**Yttrium-doped crystals that contain oxygen: substitution energy and distance to the site's neighbours**

Each row of the table is one of 8 yttrium-doped crystals that contain oxygen. The columns give the substitution energy and distance to the site's neighbours. All entries were obtained with MACE-MPA-0 in MACE 0.3.16.

\begin{tabular}{lrrrr}
\hline
crystal & crystal structure & defect & substitution energy (eV) & mean distance to neighbours (Å) \\
\hline
BaTiO3 & P4mm & Y-doped, cell of 40 atoms & -1.079 & 2.80 \\
SrSc2O4 & Cmcm & Y-doped, cell of 42 atoms & -1.216 & 2.39 \\
ZrO2 & Pca2\_1 & Y-doped, cell of 24 atoms & 1.189 & 2.32 \\
LaMg2TaO6 & R-3 & Y-doped, cell of 40 atoms & -0.289 & 2.32 \\
ZrHfO4 & I4\_1/a & Y-doped, cell of 24 atoms & 1.198 & 2.30 \\
Zr3HfO8 & Amm2 & Y-doped, cell of 24 atoms & 1.258 & 2.28 \\
Hf3TiO8 & P-43m & Y-doped, cell of 48 atoms & 1.318 & 2.15 \\
MgZn2O3 & P3m1 & Y-doped, +0.75\% biaxial strain in the (0001) plane, cell of 24 atoms & -0.282 & 2.14 \\
\hline
\end{tabular}

In most pairs of crystals, the one with the higher substitution energy has the smaller distance to the site's neighbours. Compare Y-doped ZrHfO4 with Y-doped MgZn2O3. Y-doped ZrHfO4 has the higher substitution energy of the two, 1.198 eV against -0.282 eV. Its distance to the site's neighbours is still larger, 2.30 Å against 2.14 Å. This pair is an exception. Sorted by distance to the site's neighbours, the table starts with Y-doped MgZn2O3 at 2.14 Å. It ends with Y-doped BaTiO3 at 2.80 Å.

Each defect is neutral. Its energy counts exchanged atoms against the pure elements.